### A table of density and volume per atom for crystals that contain germanium

Every value in the table below is a calculated one: VASP was used with r2SCAN+rVV10 to obtain the density and volume per atom of 13 crystals that contain germanium.

| crystal | density (g/cm³) | volume per atom (Å³) |
|---|---|---|
| GeSnSe2 (P4mm) | 5.572 | 26.0 |
| BaGe2 (CdI2 type) | 5.704 | 27.4 |
| HfGeN2 (R-3m) | 9.190 | 12.6 |
| Ge4Se3S (Cm) | 5.064 | 22.9 |
| ZrHfGe2O8 (P422) | 7.390 | 10.2 |
| GeSnS2 (Pmn2_1) | 4.688 | 22.6 |
| GeTe (NiAs type) | 6.183 | 26.9 |
| Si5Ge11 (Pm) | 4.473 | 21.8 |
| TiGeO3 (cubic perovskite) | 4.902 | 11.4 |
| Sc2GeTe4 (I-4m2) | 5.537 | 28.8 |
| SiGeSnO6 (P2) | 3.386 | 17.2 |
| Ge2SeS (P1) | 4.751 | 22.4 |
| Ge2Sn2Te2SeS (Pm) | 5.643 | 27.5 |

The density ranges from 3.386 g/cm³ for SiGeSnO6 up to 9.190 g/cm³ for HfGeN2. There is no obvious tendency connecting volume per atom and density in this table, so one cannot be used to guess the other. The density of a crystal is its mean atomic mass divided by its volume per atom. With the mass in u and the volume in Å³, multiplying by 1.6605 gives the density in g/cm³.